The table lists the mean nearest-neighbour distance and surface energy of 12 films with (110) faces that contain bismuth, calculated with r2SCAN in the unnamed code.

```json
[
  {"crystal": "PbBi(110)", "crystal structure": "P4/mmm", "film": "10.0 Å", "mean nearest-neighbour distance (Å)": 3.3490, "surface energy (J/m²)": 0.34},
  {"crystal": "Na3Bi(110)", "crystal structure": "Fm-3m", "film": "8.1 Å", "mean nearest-neighbour distance (Å)": 3.1555, "surface energy (J/m²)": 0.43},
  {"crystal": "YBi(110)", "crystal structure": "rock salt", "film": "6.6 Å", "mean nearest-neighbour distance (Å)": 3.1083, "surface energy (J/m²)": 1.10},
  {"crystal": "TlBi(110)", "crystal structure": "zinc blende", "film": "4.8 Å", "mean nearest-neighbour distance (Å)": 2.9578, "surface energy (J/m²)": 0.20},
  {"crystal": "Ti2TaBi(110)", "crystal structure": "P4/mmm", "film": "7.4 Å", "mean nearest-neighbour distance (Å)": 2.7944, "surface energy (J/m²)": 1.32},
  {"crystal": "GaBi(110)", "crystal structure": "zinc blende", "film": "6.7 Å", "mean nearest-neighbour distance (Å)": 2.7461, "surface energy (J/m²)": 0.42},
  {"crystal": "YNiBi(110)", "crystal structure": "half-Heusler", "film": "6.8 Å", "mean nearest-neighbour distance (Å)": 2.6931, "surface energy (J/m²)": 1.22},
  {"crystal": "Sr2SnBiP2(110)", "crystal structure": "P4mm", "film": "9.4 Å", "mean nearest-neighbour distance (Å)": 2.6821, "surface energy (J/m²)": 0.42},
  {"crystal": "In2Ni3Bi2(110)", "crystal structure": "C2/m", "film": "7.9 Å", "mean nearest-neighbour distance (Å)": 2.5628, "surface energy (J/m²)": 0.89},
  {"crystal": "BiAsSe(110)", "crystal structure": "Pnma", "film": "3.5 Å", "mean nearest-neighbour distance (Å)": 2.5596, "surface energy (J/m²)": 0.29},
  {"crystal": "LaNiBi(110)", "crystal structure": "half-Heusler", "film": "4.7 Å", "mean nearest-neighbour distance (Å)": 2.4949, "surface energy (J/m²)": 0.83},
  {"crystal": "NbBiO4(110)", "crystal structure": "Cmc2_1", "film": "3.8 Å", "mean nearest-neighbour distance (Å)": 1.9523, "surface energy (J/m²)": 0.42}
]
```

- At 3.3490 Å, the mean nearest-neighbour distance of PbBi(110) is the largest in the set. NbBiO4(110) has the smallest, 1.9523 Å.
- These results do not tie the surface energy to the mean nearest-neighbour distance in any consistent way.
- YNiBi(110) and Sr2SnBiP2(110) share almost the same mean nearest-neighbour distance (2.6931 Å, 2.6821 Å) and still differ clearly in surface energy (1.22 J/m², 0.42 J/m²).